The table lists the elastic constant C33 and elastic constant C11 of 10 crystals that contain germanium, calculated with PET-OMat-S in UPET 0.3.1. No calculation enters the mean atomic mass, which is fixed by the chemical formula.

```
crystal   structure  mean atomic mass (u)  C33 (GPa)  C11 (GPa)
MnFeGe4        I422                  66.9        240     217.14
Pt4GeTe5       R-3m                 149.1        110     134.90
Ge3Sn3N8        P-6                  49.0        268     151.37
Os4Si3Ge         R3                 114.7        365     345.41
SiGe             R3                  50.4        170     146.25
ZnGeP2        I-42d                  50.0        121     120.08
NbGe2B         P3m1                  62.2        196     127.07
TlGeI3          R3m                 131.5          8      15.35
Cd7Ge        P4/mmm                 107.4         58      59.89
GeSnPbC       P-4m2                 102.6         77      91.09
```

The highest elastic constant C33 in the set belongs to Os4Si3Ge, at 365 GPa, while TlGeI3 has the lowest elastic constant C33, at 8 GPa. A higher elastic constant C33 is, in most cases, accompanied by a higher elastic constant C11. Ge3Sn3N8 departs from this trend. Its elastic constant C33 is higher than that of MnFeGe4 (268 GPa against 240 GPa), yet its elastic constant C11 is lower (151.37 GPa against 217.14 GPa).